Crystals that contain platinum: calculated longitudinal speed of sound, linear thermal expansion coefficient at 300 K and Poisson's ratio

This memo covers 12 crystals that contain platinum. Their longitudinal speed of sound, linear thermal expansion coefficient at 300 K and Poisson's ratio come from PET-OMAD-S calculations run in UPET and are given in the table that follows.

```
crystal      structure  longitudinal speed of sound (km/s)  linear thermal expansion at 300 K (×10⁻⁶/K)  Poisson's ratio
PdPt3As8           R-3                                 4.8                                            8            0.276
PtMo              Pmma                                 5.4                                            7            0.288
ScPtSb    half-Heusler                                 4.4                                            9            0.292
LiMgPtSn         F-43m                                 4.1                                           16            0.311
Al2CuPt           P2/m                                 4.8                                           10            0.316
Pt3Ru       Cu3Au type                                 4.7                                            8            0.319
AlPt             P2_13                                 4.7                                           10            0.328
Pt3Ir       Cu3Au type                                 4.4                                            7            0.348
CuPt            P4/mmm                                 4.2                                           14            0.357
AgPt            P4/mmm                                 4.0                                           12            0.358
MgPt           WC type                                 3.7                                           12            0.397
AuPt            P4/mmm                                 3.6                                           11            0.426
```

Sorting by longitudinal speed of sound and by linear thermal expansion coefficient at 300 K gives broadly opposite orders, since crystals with a higher longitudinal speed of sound tend to have a smaller linear thermal expansion coefficient at 300 K. Al2CuPt and Pt3Ir go against this tendency. The longitudinal speed of sound of Al2CuPt (4.8 km/s) is higher than that of Pt3Ir (4.4 km/s), yet its linear thermal expansion coefficient at 300 K (10 ×10⁻⁶/K) is larger than the linear thermal expansion coefficient at 300 K of Pt3Ir (7 ×10⁻⁶/K). LiMgPtSn and AuPt form a further exception. LiMgPtSn has 4.1 km/s for its longitudinal speed of sound and AuPt has 3.6 km/s, so the longitudinal speed of sound of LiMgPtSn is higher. Even so, LiMgPtSn has a linear thermal expansion coefficient at 300 K of 16 ×10⁻⁶/K, which is larger than the 11 ×10⁻⁶/K of AuPt.